The minimum direct gap and effective hole mass listed here for 7 crystals that contain hafnium are calculated values. We obtained them with rSCAN in VASP.

```json
[
  {"crystal": "HfGeO4", "structure": "I-4m2", "minimum direct gap (eV)": 4.10, "hole mass (mₑ)": 3.4},
  {"crystal": "HfO2", "structure": "rutile", "minimum direct gap (eV)": 4.53, "hole mass (mₑ)": 1.9},
  {"crystal": "BaHf2PbO6", "structure": "Amm2", "minimum direct gap (eV)": 4.43, "hole mass (mₑ)": 1.6},
  {"crystal": "HfO2", "structure": "Pnma", "minimum direct gap (eV)": 3.94, "hole mass (mₑ)": 1.1},
  {"crystal": "Hf2SnPb3O9", "structure": "Amm2", "minimum direct gap (eV)": 3.37, "hole mass (mₑ)": 0.8},
  {"crystal": "HfNiSi", "structure": "half-Heusler", "minimum direct gap (eV)": 1.39, "hole mass (mₑ)": 0.6},
  {"crystal": "HfTiPb2O6", "structure": "P4mm", "minimum direct gap (eV)": 3.26, "hole mass (mₑ)": 0.5}
]
```

Across the table, a larger minimum direct gap tends to go with a larger effective hole mass. Compare HfO2 (rutile) with HfGeO4. Although HfO2 (rutile) has the larger minimum direct gap (4.53 eV, against 4.10 eV), its effective hole mass of 1.9 mₑ is smaller than the 3.4 mₑ of HfGeO4. HfO2 (rutile) has the largest minimum direct gap in the table, at 4.53 eV. The smallest minimum direct gap belongs to HfNiSi, at 1.39 eV.